Table: band gaps for crystals of space group Fm-3m that contain selenium

The table below lists the band gaps of 6 crystals of space group Fm-3m that contain selenium, which I calculated with PBE in GPAW. I should add that the structures themselves were relaxed earlier with PBEsol, not with the method used for these values. The mean atomic mass in the table is not a result of the calculations. It follows directly from the formula.

| crystal | band gap (eV) | mean atomic mass (u) |
|---|---|---|
| WSeO6 | 0.6 | 44.85 |
| Ag2SeBr6 | 0.9 | 86.02 |
| K2SeBr6 | 1.6 | 70.73 |
| Cs2SeBr6 | 1.8 | 91.58 |
| FeCo8Se8 | 0.0 | 68.18 |
| Rb2SeBr6 | 1.6 | 81.04 |

Of the crystals in the table, Cs2SeBr6 has the largest band gap (1.8 eV) and FeCo8Se8 the smallest (0.0 eV). As a rough rule, the larger the band gap, the higher the mean atomic mass, with some exceptions. Not every pair fits. For K2SeBr6 and Ag2SeBr6 the band gap is 1.6 eV and 0.9 eV, the mean atomic mass 70.73 u and 86.02 u, so K2SeBr6 has the lower mean atomic mass in spite of its larger band gap. Calculations with PBE usually underestimate band gaps compared with measurement.